Using HSE06@PBE as implemented in GPAW 26.7.0, the band gaps of 7 crystals that contain germanium were calculated. The results are shown below. The crystal structures had been relaxed with r2SCAN before these calculations. The mean atomic mass is included for comparison. It follows from the formula and was not calculated.

```
crystal                    band gap (eV)  mean atomic mass (u)
SiGe2SnO8 (Pmm2)                    3.77                 35.00
Hf2GeO6 (C222)                      6.10                 58.40
SiGe (Ama2)                         1.00                 50.36
Hf3Ge3N8 (C2)                       3.02                 61.82
Zn3SiGe2C3S3 (P31c)                 2.51                 41.81
Si3Ge2Sn (P3m1)                     0.78                 58.04
HfGeO3 (cubic perovskite)           2.83                 59.82
```

The band gap does not follow the mean atomic mass in any clear way here. The 3 crystals that contain oxygen have a mean band gap of 4.23 eV, and the others one of 1.83 eV. At 6.10 eV, the band gap of Hf2GeO6 is the largest listed here. The smallest value, 0.78 eV, is that of Si3Ge2Sn.